For 7 crystals that contain bromine, we calculated the minimum direct gaps with PBEsol, using Elk 10.4.9. The results are collected in the table below. The geometries used throughout were relaxed beforehand with PBE, a different method from the one used for the properties. The mean atomic mass is not produced by the calculations but is fixed by the formula.

| crystal | mean atomic mass (u) | minimum direct gap (eV) |
|---|---|---|
| NaAgBrCl (R3m) | 61.6 | 2.136 |
| Cs3BrCl2 (P-6m2) | 91.6 | 4.277 |
| CsBr (rock salt) | 106.4 | 4.162 |
| CsTlIBr (P4/mmm) | 136.0 | 2.749 |
| K3BrCl2 (P-6m2) | 44.7 | 4.202 |
| CsKPdBr4 (Pmmm) | 85.4 | 1.250 |
| KAgPdBr4 (Pmmm) | 81.9 | 0.909 |

Of all the entries, Cs3BrCl2 reaches the largest minimum direct gap (4.277 eV), while KAgPdBr4 has the smallest minimum direct gap (0.909 eV). In this table, the minimum direct gap shows no clear dependence on the mean atomic mass. The mean minimum direct gap is 3.538 eV among the 3 entries that contain chlorine and 2.268 eV among those that do not.